**A comparison of elastic constant C13, Young's modulus and lattice parameter a in crystals of space group P31m**

The table below lists the elastic constant C13, Young's modulus and lattice parameter a of 9 crystals of space group P31m. All values were calculated with PET-MAD-S 1.6 in UPET 0.3.1.

<table>
<tr><th>crystal</th><th>C13 (GPa)</th><th>Young's modulus (GPa)</th><th>a (Å)</th></tr>
<tr><td>Al5GaSb6</td><td>24</td><td>70.6</td><td>7.545</td></tr>
<tr><td>Al5GaAs6</td><td>30</td><td>99.5</td><td>6.940</td></tr>
<tr><td>Al5GaP6</td><td>36</td><td>121.1</td><td>6.693</td></tr>
<tr><td>Sc5AlN6</td><td>89</td><td>185.4</td><td>6.289</td></tr>
<tr><td>Al5GaN6</td><td>95</td><td>305.6</td><td>5.402</td></tr>
<tr><td>Al2Ga3InN6</td><td>97</td><td>268.2</td><td>5.572</td></tr>
<tr><td>TiMoC</td><td>140</td><td>267.7</td><td>5.236</td></tr>
<tr><td>AlMoC</td><td>150</td><td>261.1</td><td>5.134</td></tr>
<tr><td>TaNbC</td><td>172</td><td>276.7</td><td>5.409</td></tr>
</table>

- In most cases, a crystal with a larger lattice parameter a has a lower elastic constant C13.
- TaNbC and TiMoC go against this tendency. TaNbC has the larger lattice parameter a of the two (5.409 Å against 5.236 Å), but its elastic constant C13 (172 GPa) is higher than that of TiMoC (140 GPa).
- For the crystals that contain carbon, 3 in total, the mean elastic constant C13 is 154 GPa. For the rest it is 62 GPa.